**Minimum direct gap, surface energy, electron affinity and mean nearest-neighbour distance for a set of films that contain titanium**

For 8 films that contain titanium, the minimum direct gap, surface energy, electron affinity and mean nearest-neighbour distance were calculated with PBE using the unnamed plane-wave code. The results are collected in the following table.

| crystal | crystal structure | film | minimum direct gap (eV) | surface energy (J/m²) | electron affinity (eV) | mean nearest-neighbour distance (Å) |
|---|---|---|---|---|---|---|
| CaTiTeO2(11-20) | P3m1 | 7.3 Å | 1.002 | 0.2 | 3.304 | 2.11 |
| TiSiO4(100) | Cmmm | 12.6 Å | 1.393 | 0.5 | 6.163 | 1.79 |
| ZrTi3O8(100) | Cmmm | 9.9 Å | 1.555 | 0.7 | 5.770 | 1.91 |
| HfTiO4(100) | C2/m | 12.2 Å | 2.311 | 1.4 | 3.473 | 1.91 |
| LiLaTiO4(100) | P4/nmm | 9.4 Å | 2.351 | 0.8 | 2.675 | 2.02 |
| SrTiO3(100) | I4/mcm | 8.3 Å | 2.409 | 0.9 | 3.655 | 2.01 |
| SrZrTiPbO6(100) | I-4 | 11.4 Å | 2.592 | 0.9 | 3.279 | 2.06 |
| TiO2(001) | Pnma | 13.6 Å | 2.666 | 0.7 | 4.101 | 1.85 |

On the whole, the mean nearest-neighbour distance is smaller where the electron affinity is larger, though the tendency is not strict. The tendency does not hold for CaTiTeO2(11-20) and LiLaTiO4(100). Although the electron affinity of CaTiTeO2(11-20) is larger (3.304 eV, compared with 2.675 eV), its mean nearest-neighbour distance of 2.11 Å is larger than the 2.02 Å of LiLaTiO4(100). TiSiO4(100) shows the largest electron affinity, 6.163 eV, whereas LiLaTiO4(100) shows the smallest, 2.675 eV.